## Calculated density and volume per atom for crystals that contain tin

For 8 crystals that contain tin, the density and volume per atom given below were calculated with PBE using Quantum ESPRESSO. The mean atomic mass was obtained from the chemical formula rather than from the calculations.

| crystal | structure | density (g/cm³) | mean atomic mass (u) | volume per atom (Å³) |
|---|---|---|---|---|
| CsRbSnI6 | F-43m | 4.3 | 122.1 | 47.47 |
| Ba2SnS4 | Ama2 | 4.0 | 74.5 | 31.12 |
| CdSnPbS3 | Pm | 5.8 | 89.1 | 25.35 |
| La2SnS2N2 | P-6m2 | 5.5 | 69.8 | 20.92 |
| InCu2Sn | P-6m2 | 7.9 | 90.2 | 19.07 |
| SnGeSiC | R3m | 5.1 | 57.9 | 19.00 |
| CdSnO2 | P4/mmm | 7.2 | 65.8 | 15.08 |
| TiSnPb2O6 | Imm2 | 8.3 | 67.7 | 13.61 |

The density ranges from 4.0 g/cm³ for Ba2SnS4 to 8.3 g/cm³ for TiSnPb2O6. Crystals with a higher density mostly have a smaller volume per atom. For CdSnPbS3 and SnGeSiC, the density is 5.8 g/cm³ and 5.1 g/cm³, and the volume per atom is 25.35 Å³ and 19.00 Å³. Here the crystal with the higher density has the larger volume per atom, against the tendency. Density is the ratio of mean atomic mass to volume per atom. For CdSnPbS3 the volume per atom is larger than for SnGeSiC, but the mass is larger by more: 89.1 u against 57.9 u. Hence CdSnPbS3 is the denser crystal. A mean density of 5.1 g/cm³ holds for the 3 crystals that contain sulfur, against 6.6 g/cm³ for the rest. Densities calculated with PBE are usually slightly too low, because the volumes are slightly too large.